### Computed electron affinity and band gap for a set of films with (100) faces

Listed below are the electron affinity and band gap of 8 films with (100) faces, each computed at the BLYP level with SIESTA. All crystal structures had been relaxed with PBEsol before these calculations.

```json
[
  {"crystal": "Al3As2P(100)", "crystal structure": "I-4m2", "film": "6.0 Å", "electron affinity (eV)": 4.54, "band gap (eV)": 0.43},
  {"crystal": "Na5Br2Cl3(100)", "crystal structure": "C2/m", "film": "4.5 Å", "electron affinity (eV)": 1.04, "band gap (eV)": 4.96},
  {"crystal": "NbGaO4(100)", "crystal structure": "I-4m2", "film": "3.8 Å", "electron affinity (eV)": 3.73, "band gap (eV)": 3.89},
  {"crystal": "GaCuO2(100)", "crystal structure": "Pna2_1", "film": "10.7 Å", "electron affinity (eV)": 4.61, "band gap (eV)": 0.28},
  {"crystal": "BaCdPF(100)", "crystal structure": "P4/nmm", "film": "4.3 Å", "electron affinity (eV)": 2.05, "band gap (eV)": 1.16},
  {"crystal": "TiO2(100)", "crystal structure": "C2/m", "film": "17.5 Å", "electron affinity (eV)": 4.31, "band gap (eV)": 2.77},
  {"crystal": "KCu3S2(100)", "crystal structure": "C2/m", "film": "19.8 Å", "electron affinity (eV)": 2.46, "band gap (eV)": 0.59},
  {"crystal": "NbCoO4(100)", "crystal structure": "C2/m", "film": "5.8 Å", "electron affinity (eV)": 6.48, "band gap (eV)": 0.24}
]
```

The electron affinity ranged from 1.04 eV for Na5Br2Cl3(100) to 6.48 eV for NbCoO4(100). A tendency was seen for the electron affinity to be smaller in crystals with a larger band gap. An exception was NbGaO4(100), whose band gap of 3.89 eV exceeded the 1.16 eV of BaCdPF(100), while its electron affinity of 3.73 eV was larger than the 2.05 eV of BaCdPF(100). For the 4 crystals that contain oxygen, the electron affinity averaged 4.78 eV. The other crystals averaged 2.52 eV.